Computed minimum direct gap and ionisation energy for films that contain germanium

This table lists 9 films that contain germanium with their minimum direct gap and ionisation energy. All values were calculated with revPBE in SIESTA. These calculations start from structures that had already been relaxed with PBEsol.

| crystal | crystal structure | film | minimum direct gap (eV) | ionisation energy (eV) |
|---|---|---|---|---|
| TiGe2O6(001) | C2 | 17.3 Å | 3.701 | 8.096 |
| SiGeO4(001) | P-42_1m | 5.6 Å | 3.061 | 7.833 |
| MgGeO3(100) | C2/m | 12.4 Å | 3.230 | 7.644 |
| CdGeP2(110) | I-42d | 10.1 Å | 1.143 | 5.169 |
| ZnBeGeSnP4(100) | I-4 | 13.5 Å | 0.264 | 4.750 |
| Si4GeC3(010) | Cm | 6.4 Å | 1.109 | 4.727 |
| Si2GeC(100) | Pmn2_1 | 10.1 Å | 0.712 | 4.682 |
| GeTe(11-20) | R3m | 12.5 Å | 0.636 | 4.442 |
| Ge2Sb2Te5(010) | Cm | 6.0 Å | 0.496 | 4.101 |

Of all entries, TiGe2O6(001) has the largest minimum direct gap (3.701 eV) and ZnBeGeSnP4(100) the smallest (0.264 eV). A larger minimum direct gap usually goes with a higher ionisation energy in this table, with some exceptions. Against this tendency, Si2GeC(100) has a larger minimum direct gap than ZnBeGeSnP4(100) (0.712 eV against 0.264 eV) but a lower ionisation energy (4.682 eV against 4.750 eV). The 3 crystals that contain oxygen have a mean minimum direct gap of 3.331 eV. For the others, the mean is 0.727 eV.